For 7 phosphorus vacancies in crystals that contain phosphorus, the outward shift of the neighbours and maximum shift of a host atom given below were calculated with PBEsol using VASP 6.6.1.

| crystal | crystal structure | defect | mean outward shift of neighbours (Å) | max. shift of a host atom (Å) |
|---|---|---|---|---|
| Ga3SbP2 | P3m1 | P vacancy (site 2 of 2), cell of 23 atoms | −0.228 | 0.526 |
| Al4AsP3 | Pm | P vacancy (site 1 of 3), cell of 31 atoms | −0.240 | 0.421 |
| In4SbAs2P | R3m | P vacancy, cell of 31 atoms | −0.244 | 0.828 |
| Ga5InP6 | Pmm2 | P vacancy (site 2 of 4), cell of 23 atoms | −0.196 | 0.427 |
| SrCuP | P6_3/mmc | P vacancy, cell of 23 atoms | 0.266 | 0.266 |
| Al2InAuP4 | Pmm2 | P vacancy (next to 2 Al and 2 Au), cell of 31 atoms | 0.594 | 0.716 |
| Al2Ga3P5 | R3m | P vacancy (site 2 of 5), cell of 29 atoms | −0.235 | 0.331 |

No clear link between outward shift of the neighbours and maximum shift of a host atom can be seen in these values. The outward shift of the neighbours ranges from −0.244 Å for the P vacancy in In4SbAs2P to 0.594 Å for the P vacancy in Al2InAuP4. A mean outward shift of the neighbours of −0.220 Å holds for the 3 crystals that contain gallium, against 0.094 Å for the rest.